The table below lists the bulk modulus, elastic constant C33 and elastic constant C44 of 11 crystals that contain zinc, calculated with PET-MAD-S 1.6 in UPET 0.3.1. The mean atomic mass is not a result of the calculations. It follows directly from the formula.

```
crystal             mean atomic mass (u)  bulk modulus (GPa)  C33 (GPa)  C44 (GPa)
TiZnCl6 (R-3)                       40.7                  33         84       21.3
Sr2ZnPt (R3m)                      108.9                  34         47       13.3
Zn3Br4F2 (I4/mmm)                   61.5                  39        130        8.8
MgZnCd2Te4 (P-4m2)                 103.1                  39         54       20.7
Zn3Hg3Te5Se (P3m1)                 126.2                  44         89       15.4
Zn3HgTe2Se2 (P3m1)                 101.2                  49        101       18.3
Zn5Te4Se (R3m)                      91.6                  49         94       22.1
K2CaZnF6 (P4/mmm)                   29.8                  62        133       20.6
ZnGeSe2 (R-3m)                      74.0                  70        115       32.3
MgZnSe2 (R-3m)                      61.9                  71        130       29.6
ZnHgS2 (P4/mmm)                     82.5                  83        120       35.9
```

Of all entries, K2CaZnF6 has the highest elastic constant C33 (133 GPa), while Sr2ZnPt has the lowest (47 GPa). In most cases, the crystal with the higher elastic constant C33 also has the higher bulk modulus.

Against the tendency, the bulk modulus of Zn3Br4F2 is lower than that of Zn3HgTe2Se2 (39 GPa against 49 GPa), even though Zn3Br4F2 has the higher elastic constant C33 (130 GPa against 101 GPa). A further exception is K2CaZnF6 compared with ZnHgS2. The elastic constant C33 of K2CaZnF6 is higher (133 GPa versus 120 GPa), while its bulk modulus is lower (62 GPa versus 83 GPa).